# Lattice parameter a and density for a set of crystals with the cubic perovskite structure

The table lists the lattice parameter a and density of 14 crystals with the cubic perovskite structure, calculated with PBEsol+D3 in GPAW.

```
crystal  a (Å)  density (g/cm³)
PbGeO3    3.83             9.67
CeGaO3    3.86             7.42
LaGaO3    3.88             7.28
BaSnO3    4.11             7.27
LaInO3    4.10             7.25
LaAlO3    3.76             6.66
CsPbF3    4.78             6.05
CsPbI3    6.20             5.03
CsCdBr3   5.45             4.97
CsGeBr3   5.44             4.59
CsPbCl3   5.58             4.26
CsCdCl3   5.18             4.20
CsZnCl3   4.94             4.20
CsSrCl3   5.57             3.14
```

Crystals with a larger lattice parameter a tend to have a lower density. The tendency does not hold for CsPbI3 and CsCdCl3. The lattice parameter a of CsPbI3 is larger, 6.20 Å against 5.18 Å, but its density, 5.03 g/cm³, is higher than that of CsCdCl3, 4.20 g/cm³. PbGeO3 and LaAlO3 have nearly the same lattice parameter a (3.83 Å and 3.76 Å), but their density differs clearly: 9.67 g/cm³ against 6.66 g/cm³.